This table gives calculated longitudinal speed of sound and Young's modulus of 11 crystals of space group P4/mmm. The calculations were done with PBE in Quantum ESPRESSO 7.5.

```
crystal     longitudinal speed of sound (km/s)  Young's modulus (GPa)
Li4PbSe2I2                                3.02                   29.2
Li2BrCl                                   4.31                   44.2
LiHgO                                     3.32                   70.0
BaSrSeO                                   4.29                   75.4
LiAgO                                     4.54                   86.4
AuPd                                      3.72                  114.6
MgZnO2                                    7.36                  222.3
Na2TaNbO6                                 7.79                  272.4
PdIr                                      4.95                  301.3
TaRuC2                                    6.28                  310.5
LuYN2                                     6.31                  313.6
```

Crystals with higher Young's moduli mostly have higher longitudinal speeds of sound as well. AuPd and Li2BrCl go against this. AuPd has the higher Young's modulus (114.6 GPa against 44.2 GPa), yet its longitudinal speed of sound, 3.72 km/s, is lower than that of Li2BrCl, 4.31 km/s. The highest Young's modulus belongs to LuYN2 with 313.6 GPa, the lowest Young's modulus to Li4PbSe2I2 with 29.2 GPa.

The calculations say nothing about whether all of these crystals can be prepared. A number of them are purely hypothetical so far.